Computed density and volume per atom of elemental crystals

We calculate the density and volume per atom of 8 elemental crystals with vdW-DF2, using SIESTA 5.4.2, and collect the results below.

| crystal | density (g/cm³) | volume per atom (Å³) |
|---|---|---|
| Sr (fcc) | 2.9 | 50.27 |
| Na (bcc) | 1.1 | 35.47 |
| Sc (hcp) | 3.0 | 25.07 |
| Zr (hcp) | 6.1 | 24.64 |
| Hf (hcp) | 12.8 | 23.23 |
| Li (hcp) | 0.6 | 19.57 |
| Ti (hcp) | 4.4 | 18.07 |
| C (Fmmm) | 2.2 | 9.25 |

The density gives no useful indication of the volume per atom here. The density follows from two numbers: the mean atomic mass and the volume per atom. Dividing the first, in u, by the second, in Å³, and multiplying by 1.6605 yields g/cm³. Sr tops the table in volume per atom with 50.27 Å³. C sits at the bottom with 9.25 Å³.